The following table gathers 12 films with (001) faces, together with their work function and density of states near the Fermi level as calculated at the PBE level in SIESTA 5.4.2. The structures entering these calculations come from an earlier relaxation with LDA.

| crystal | crystal structure | film | work function (eV) | DOS within 0.2 eV of the Fermi level (states/eV per atom) |
|---|---|---|---|---|
| CaGe(001) | Cmcm | 3.9 Å | 2.36 | 1.10 |
| Ni3Sn4(001) | C2/m | 9.9 Å | 4.03 | 0.56 |
| HfC(001) | rock salt | 11.4 Å | 3.92 | 0.14 |
| HfTiAg(001) | – | 12 Å, Hf at the surface | 3.56 | 1.02 |
| Ti2Ag(001) | – | 12 Å, Ti at the surface | 3.32 | 1.51 |
| Ni2CuPt2Ir(001) | – | 12 Å, Ir at the surface | 5.37 | 1.40 |
| HfGe2(001) | Cmcm | 5.6 Å | 4.05 | 0.47 |
| Nb2W7(001) | – | 14 Å, Nb at the surface | 3.25 | 0.91 |
| CoNi2CuPt2(001) | – | 12 Å, Co at the surface | 5.17 | 1.23 |
| Ru(001) | fcc | 13.1 Å | 4.64 | 1.31 |
| Au2W7(001) | – | 14 Å, Au at the surface | 4.81 | 0.69 |
| ZrTiAg(001) | – | 12 Å, Zr at the surface | 3.37 | 1.03 |

If you compare the density of states near the Fermi level with the work function, you will not find a consistent pattern in this table.